Change in volume per atom, distance to the site's neighbours and substitution energy of point defects in crystals that contain strontium: calculated values

This table gives calculated values of the change in volume per atom, distance to the site's neighbours and substitution energy for 11 point defects in crystals that contain strontium. The calculations used PBE and were carried out in VASP.

| crystal | crystal structure | defect | change in volume (%) | mean distance to neighbours (Å) | substitution energy (eV) |
|---|---|---|---|---|---|
| Sr2NCl | R-3m | O-doped, cell of 28 atoms | -1.2 | 2.6612 | -2.9 |
| Sr2TiRuO6 | P4/mmm | Sc-doped, cell of 40 atoms | -1.0 | 2.6671 | 1.2 |
| SrMg2FeH8 | P-3m1 | Ga-doped, cell of 36 atoms | -1.0 | 1.7374 | 2.1 |
| Ba3SrNb2O9 | P-3m1 | Mo-doped, cell of 30 atoms | -0.8 | 1.8901 | 3.0 |
| SrSnN2 | P4/nmm | Nb-doped, cell of 32 atoms | -0.2 | 2.0761 | -3.0 |
| SrBe3O4 | P-62c | K-doped, cell of 48 atoms | 0.4 | 2.9176 | 4.4 |
| SrZn2Sb2 | P-3m1 | Au-doped, cell of 30 atoms | 0.5 | 2.8833 | 0.1 |
| Sr2HfTiO6 | I4/m | N-doped, cell of 30 atoms | 0.7 | 2.0589 | 5.4 |
| SrLi4S2Br2 | P4/mmm | Ag-doped, cell of 36 atoms | 1.0 | 2.3713 | 1.6 |
| Sr2TiPbO6 | P4mm | Ta-doped, cell of 40 atoms | 1.4 | 1.8402 | -0.2 |
| Sr3CrN3 | P6_3/m | In-doped, cell of 28 atoms | 1.7 | 2.1755 | 2.8 |

No evident connection between the substitution energy and the change in volume per atom can be discerned in these data. Of all the entries, N-doped Sr2HfTiO6 shows the highest substitution energy (5.4 eV), while Nb-doped SrSnN2 shows the lowest substitution energy (-3.0 eV). Taken as a group, the 3 crystals that contain nitrogen reach a mean substitution energy of -1.0 eV. The mean for the rest of the table is 2.2 eV.

Only neutral defects are considered, and the energies assume that atoms are exchanged with the pure elements.